Calculations with PET-OMat-S in UPET gave the Young's modulus, longitudinal speed of sound and density shown here. The set covers 7 crystals that contain phosphorus. The mean atomic mass was not computed in these runs. It is set by the composition.

| crystal | structure | Young's modulus (GPa) | longitudinal speed of sound (km/s) | mean atomic mass (u) | density (g/cm³) |
|---|---|---|---|---|---|
| Al3GaIn4As4P4 | P1 | 87.5 | 5.0 | 65 | 4.31 |
| WMoAs2P2 | Cm | 249.2 | 5.8 | 82 | 8.52 |
| Al3As2P | P3m1 | 105.2 | 6.3 | 44 | 3.20 |
| TaWMoP3 | R3 | 322.4 | 6.1 | 92 | 10.21 |
| Cd2SiSnP4 | I-4 | 84.0 | 5.0 | 62 | 4.31 |
| Ta2V2Si4As3P | I4mm | 267.6 | 6.3 | 69 | 7.61 |
| Al2Ga3SbAs3P | Cm | 93.2 | 5.0 | 64 | 4.38 |

In most cases, where the longitudinal speed of sound is higher, the Young's modulus is higher. Al3As2P goes against this. Its longitudinal speed of sound is higher than that of TaWMoP3 (6.3 km/s against 6.1 km/s). Yet its Young's modulus is lower (105.2 GPa against 322.4 GPa). The Young's modulus is highest for TaWMoP3 and lowest for Cd2SiSnP4. The two values are 322.4 GPa and 84.0 GPa. Mean Young's modulus: 95.3 GPa for the 3 crystals that contain aluminium, 230.8 GPa for the others.